Results for crystals of three elements: volume per atom and density

Below are volume per atom and density for 15 crystals of three elements, as obtained from calculations with MACE-MPA-0 in MACE. The mean atomic mass is not a calculated result. It follows from the chemical formula.

| crystal | structure | mean atomic mass (u) | volume per atom (Å³) | density (g/cm³) |
|---|---|---|---|---|
| MgTi2O5 | Pmmn | 25.0 | 12.6 | 3.29 |
| MgTi2O5 | Cmc2_1 | 25.0 | 11.7 | 3.54 |
| ZnGeO2 | R-3m | 42.5 | 11.9 | 5.95 |
| Nb3CN2 | P-3m1 | 53.1 | 11.1 | 7.92 |
| HfNbO4 | C2/m | 55.9 | 13.6 | 6.83 |
| CdSnO2 | R3m | 65.8 | 16.9 | 6.45 |
| LaScSi | I4/mmm | 70.7 | 25.0 | 4.69 |
| Ga2SbP | R-3m | 73.0 | 20.3 | 5.96 |
| MgPbS2 | P4/mmm | 73.9 | 23.3 | 5.26 |
| ScHfCu2 | P4/mmm | 87.6 | 17.1 | 8.51 |
| HfTiSe4 | R-3m | 90.4 | 20.8 | 7.20 |
| Ga2CoIr | P4/mmm | 97.6 | 13.3 | 12.18 |
| ZnIn2Pd | Pmm2 | 100.4 | 19.3 | 8.63 |
| K2ReI6 | Fm-3m | 114.0 | 41.5 | 4.57 |
| AgSbTe2 | P4_2/mmc | 121.2 | 28.6 | 7.03 |

K2ReI6 has the largest volume per atom, at 41.5 Å³. Nb3CN2 has the smallest, at 11.1 Å³. Where the mean atomic mass is higher, the volume per atom is usually larger too. Ga2CoIr and LaScSi do not follow this tendency. Ga2CoIr has the higher mean atomic mass (97.6 u against 70.7 u), but its volume per atom is smaller (13.3 Å³ against 25.0 Å³).